# The lattice parameter c, density and volume per atom of crystals of space group I-42d that contain tellurium

Below are 7 crystals of space group I-42d that contain tellurium with their lattice parameter c, density and volume per atom, each calculated with MACE-MPA-0+D3(BJ) using MACE 0.3.16.

| crystal | c (Å) | density (g/cm³) | volume per atom (Å³) |
|---|---|---|---|
| LiAlTe2 | 11.66 | 4.2 | 28.87 |
| LiGaTe2 | 11.79 | 4.8 | 28.74 |
| AlAgTe2 | 11.93 | 5.4 | 30.21 |
| AlCuTe2 | 11.96 | 5.3 | 27.09 |
| GaAgTe2 | 11.97 | 5.9 | 30.23 |
| LiInTe2 | 12.58 | 5.0 | 31.61 |
| AgInTe2 | 12.67 | 5.9 | 33.47 |

- Of all the crystals listed, AgInTe2 has the largest lattice parameter c (12.67 Å) and LiAlTe2 the smallest (11.66 Å).
- On the whole, a larger lattice parameter c goes with a larger volume per atom, but not in every case.
- Compare AlCuTe2 and LiAlTe2. The lattice parameter c is larger for AlCuTe2 (11.96 Å against 11.66 Å), but the volume per atom of AlCuTe2 is smaller (27.09 Å³ against 28.87 Å³), contrary to the trend.
- Along LiAlTe2 11.66 Å, LiGaTe2 11.79 Å, LiInTe2 12.58 Å, where one element moves down its group and the rest stays the same, the lattice parameter c goes up at every step.